# Table of substitution energy, distance to the site's neighbours and change in volume per atom for indium-doped crystals

The table lists 12 indium-doped crystals with their substitution energy, distance to the site's neighbours and change in volume per atom. All values were calculated with PBEsol in CP2K.

\begin{tabular}{lrrrrr}
\hline
crystal & crystal structure & defect & substitution energy (eV) & mean distance to neighbours (Å) & change in volume (\%) \\
\hline
Si2GeSn & Pmm2 & In-doped, cell of 24 atoms & 0.506 & 2.7501 & 1.865 \\
Hf2Ge & I4/mcm & In-doped, cell of 24 atoms & 1.819 & 2.8515 & 1.773 \\
Hf2Al3Cu & R-3m & In-doped, cell of 24 atoms & 0.881 & 2.6720 & 1.523 \\
MgZrN2 & R-3m & In-doped, cell of 28 atoms & 2.808 & 2.3217 & 0.847 \\
Hg2TeSe & R3m & In-doped, cell of 28 atoms & -0.317 & 2.7318 & 0.657 \\
Ti2SnC & P6\_3/mmc & In-doped, +1.6\% biaxial strain in the (0001) plane, cell of 32 atoms & -0.034 & 3.0831 & 0.168 \\
PtSb2 & Pa-3 & In-doped, cell of 24 atoms & 0.653 & 2.7717 & 0.151 \\
Cu2HgSnSe4 & I-42m & In-doped, cell of 40 atoms & -0.316 & 2.6233 & -0.489 \\
Sn3PbTe4 & Cmmm & In-doped, cell of 32 atoms & 0.238 & 3.1498 & -0.575 \\
AgSnSe2 & R-3m & In-doped, cell of 28 atoms & -0.139 & 2.8387 & -0.639 \\
Cs2TeCl6 & Fm-3m & In-doped, cell of 36 atoms & -0.638 & 2.5424 & -1.492 \\
Ba3LiN & P6\_3/mmc & In-doped, cell of 30 atoms & -0.874 & 4.0722 & -2.490 \\
\hline
\end{tabular}

Among these crystals, the change in volume per atom is largest for In-doped Si2GeSn (1.865 %). It is smallest for In-doped Ba3LiN (-2.490 %). In most cases, the crystal with the higher substitution energy also has the larger change in volume per atom. Some pairs break this pattern. Against the trend, the change in volume per atom of In-doped Sn3PbTe4 is smaller than that of In-doped Hg2TeSe, at -0.575 % against 0.657 %. This holds although the substitution energy of In-doped Sn3PbTe4 is higher, at 0.238 eV against -0.317 eV. All defects are neutral. Their energies refer to atoms exchanged with the pure elements.